## Computed values of formation energy, Young's modulus and bulk modulus for crystals that contain carbon

For 10 crystals that contain carbon, the formation energy, Young's modulus and bulk modulus were obtained from PET-OMAD-S calculations carried out with UPET 0.3.1, and the results are collected in the following table.

```
crystal          formation energy (eV/atom)  Young's modulus (GPa)  bulk modulus (GPa)
TiNbSiC (R3m)                       −0.7023                 165.60              172.33
ZrSi5Ge5C (Cm)                       0.0495                  85.19               86.30
Zr3TaC4 (Pm-3m)                     −0.9107                 390.23              235.67
Nb4Si3C (Pm-3m)                     −0.1128                 192.36              178.30
Ta2NbCN2 (Amm2)                     −0.9864                 409.29              287.20
HfTa2CN2 (P3m1)                     −1.1977                 355.50              275.81
HfTa4C5 (R-3m)                      −0.7805                 420.00              291.49
HfTiNbC3 (I4mm)                     −0.8662                 412.08              252.67
Hf2TaVC2 (Cm)                       −0.5896                 212.45              170.53
Ti2Ta4WC7 (Cm)                      −0.6926                 408.97              289.02
```

A higher bulk modulus is usually accompanied by a higher Young's modulus in this table. An exception is Ti2Ta4WC7 compared with HfTiNbC3. Its bulk modulus is higher: 289.02 GPa versus 252.67 GPa. Its Young's modulus is lower: 408.97 GPa versus 412.08 GPa. The calculations say nothing about whether all of these crystals can be prepared, and some of them have so far existed only on paper.